## Films that contain arsenic: density of states near the Fermi level, band gap and mean nearest-neighbour distance

With PBEsol in VASP 6.6.1, we calculate the density of states near the Fermi level, band gap and mean nearest-neighbour distance of 10 films that contain arsenic and list them below.

```
crystal         crystal structure                     film  DOS within 0.2 eV of the Fermi level (states/eV per atom)  band gap (eV)  mean nearest-neighbour distance (Å)
Ga5Sb3As2(100)                  –  14 Å, As at the surface                                                      0.361            0.0                                 2.67
Pd3As4P2(001)                   –    9 Å, P at the surface                                                      0.277            0.0                                 2.33
CaCo2SbAs(101)                  –   7 Å, Sb at the surface                                                      0.783            0.0                                 2.42
KMnFeAs2(110)                Cmme                    9.7 Å                                                      0.677            0.0                                 2.50
RbFe2As2(101)              I4/mmm                   10.7 Å                                                      0.817            0.0                                 2.51
MgCuAs(001)                P4/nmm                   12.5 Å                                                      0.086            0.0                                 2.59
Cu2AsBr(11-20)               P3m1                    8.9 Å                                                      0.517            0.0                                 2.32
WAs(110)                   I4_1md                    7.1 Å                                                      0.600            0.0                                 2.49
KFe2As2(101)               I4/mmm                    3.6 Å                                                      0.627            0.0                                 2.51
Y2Al3AsP(001)                   –   14 Å, P at the surface                                                      0.337            0.0                                 2.66
```

Ga5Sb3As2(100) has the largest mean nearest-neighbour distance in the table, 2.67 Å, and Cu2AsBr(11-20) has the smallest mean nearest-neighbour distance, 2.32 Å. The mean nearest-neighbour distance does not follow the density of states near the Fermi level in any clear way across these crystals.